Table of density and mean nearest-neighbour distance for crystals that contain lead

This table gives density and mean nearest-neighbour distance for 12 crystals that contain lead. The values are not measured. They were calculated with r2SCAN, using the unnamed code. The mean atomic mass in the table is not a result of the calculations. It follows directly from the chemical formula.

| crystal | structure | density (g/cm³) | mean atomic mass (u) | mean nearest-neighbour distance (Å) |
|---|---|---|---|---|
| Ge9Sn4Pb3 | P3m1 | 6.2 | 109 | 2.6218 |
| PbSeO | P2_13 | 8.6 | 101 | 2.4300 |
| Ga8Pb3 | Immm | 7.9 | 107 | 2.7204 |
| BaZr2PbO6 | Cm | 7.0 | 62 | 2.1603 |
| ZnPbP2 | I-42d | 5.8 | 84 | 2.4395 |
| BaSrPb2O6 | P4/mmm | 7.9 | 74 | 2.2983 |
| HfRuPb2O6 | P4/mmm | 9.9 | 79 | 2.1631 |
| Sn5PbSe6 | C2/m | 6.4 | 106 | 2.9902 |
| Si9Pb | R3m | 3.5 | 46 | 2.3770 |
| Zn3PbTe4 | P-43m | 5.7 | 114 | 2.7439 |
| CdPb2H6 | I4/mmm | 7.7 | 59 | 2.1075 |
| Ba3LaPb2 | Immm | 6.1 | 161 | 3.5391 |

The largest mean nearest-neighbour distance in the table belongs to Ba3LaPb2 (3.5391 Å), and the smallest to CdPb2H6 (2.1075 Å). The mean nearest-neighbour distance and the mean atomic mass tend to rise together: a larger mean nearest-neighbour distance usually goes with a higher mean atomic mass. Compare Sn5PbSe6 and Ge9Sn4Pb3. Sn5PbSe6 has the larger mean nearest-neighbour distance, 2.9902 Å against 2.6218 Å. Its mean atomic mass, however, is lower: 106 u against 109 u.